Crystals with the Heusler structure: formation energy and lattice parameter a

I ran SevenNet-0 calculations in SevenNet for 10 crystals with the Heusler structure, and the table collects their formation energy and lattice parameter a. The mean atomic mass column comes from the chemical formula alone.

| crystal | formation energy (eV/atom) | mean atomic mass (u) | a (Å) |
|---|---|---|---|
| Mg2CdAg | -0.162 | 67.2 | 6.830 |
| YInCu2 | -0.334 | 82.7 | 6.651 |
| TaNbTc2 | -0.422 | 117.0 | 6.388 |
| Li2CdSi | -0.137 | 38.6 | 6.332 |
| ZrNi2Sb | -0.422 | 82.6 | 6.317 |
| GaPt2Re | 0.001 | 161.5 | 6.315 |
| Ni2AuSn | -0.127 | 108.3 | 6.206 |
| VMn2Al | -0.323 | 47.0 | 5.820 |
| LiCo2Si | -0.411 | 38.2 | 5.479 |
| TiNi2B | -0.170 | 44.0 | 5.423 |

With almost equal mean atomic masses, 38.6 u for Li2CdSi and 38.2 u for LiCo2Si, the two still differ clearly in formation energy: -0.137 eV/atom against -0.411 eV/atom. I see no clear relation between mean atomic mass and formation energy in this table.